The maximum atomic spin moment and band gap of crystals of three elements from calculation

Calculations with GPAW 26.7.0 at the PBEsol level supply the maximum atomic spin moment and band gap of the 9 crystals of three elements assembled in the table. The geometries entering these calculations stem from an earlier relaxation with r2SCAN. The mean atomic mass requires no calculation, since it is fixed by the formula of each crystal.

```
crystal  structure  mean atomic mass (u)  max. spin moment of an atom (μB)  band gap (eV)
MgFeO2      P4/mmm                 28.04                             3.480          0.000
CdFe2O4   I4_1/amd                 41.16                             3.683          0.000
Cr2CoO4     spinel                 32.42                             2.680          0.000
TiVO4         Pnc2                 27.13                             0.938          0.000
Mn2TeSe     P4/mmm                 79.11                             4.133          0.221
RbVBr3    P6_3/mmc                 75.22                             2.517          0.368
Mg3CoF8       C2/m                 23.65                             2.622          0.493
FeBO3         R-3c                 22.93                             3.764          0.622
CsFeS2        Immm                 63.22                             2.820          0.671
```

A mean band gap of 0.124 eV is found for the 5 crystals that contain oxygen, whereas the others reach an average of 0.438 eV. No consistent connection between the band gap and the maximum atomic spin moment emerges from these data.